Calculated effective electron mass and band gap of crystals of three elements

The effective electron mass and band gap given here for 10 crystals of three elements come from r2SCAN+rVV10 calculations in VASP 6.6.1. Geometries come from a prior relaxation with r2SCAN. Mean atomic masses follow from the formulas, not from the calculations.

\begin{tabular}{lrrr}
\hline
crystal & mean atomic mass (u) & electron mass (mₑ) & band gap (eV) \\
\hline
Cs2SiF6 (Fm-3m) & 45.3 & 0.52 & 7.97 \\
Na3LiO2 (Pn-3m) & 18.0 & 0.41 & 3.07 \\
Li2SO4 (P2\_1/c) & 15.7 & 0.64 & 6.84 \\
CsMnI3 (P6\_3/mmc) & 113.7 & 1.87 & 2.77 \\
Sc5Al3N8 (P-6m2) & 26.1 & 0.61 & 1.66 \\
Yb4SeS3 (Pm-3m) & 108.4 & 0.34 & 2.36 \\
CaZrO3 (P4mm) & 35.9 & 0.68 & 3.99 \\
Si3Ge3N8 (P-6) & 29.6 & 0.36 & 3.72 \\
K3SiF7 (P4/mbm) & 25.3 & 0.54 & 7.06 \\
Hf3SiO8 (Immm) & 57.6 & 0.87 & 3.32 \\
\hline
\end{tabular}

The effective electron mass shows no clear dependence on the mean atomic mass in these data. Of these crystals, CsMnI3 has the largest effective electron mass, at 1.87 mₑ, and Yb4SeS3 the smallest effective electron mass, at 0.34 mₑ.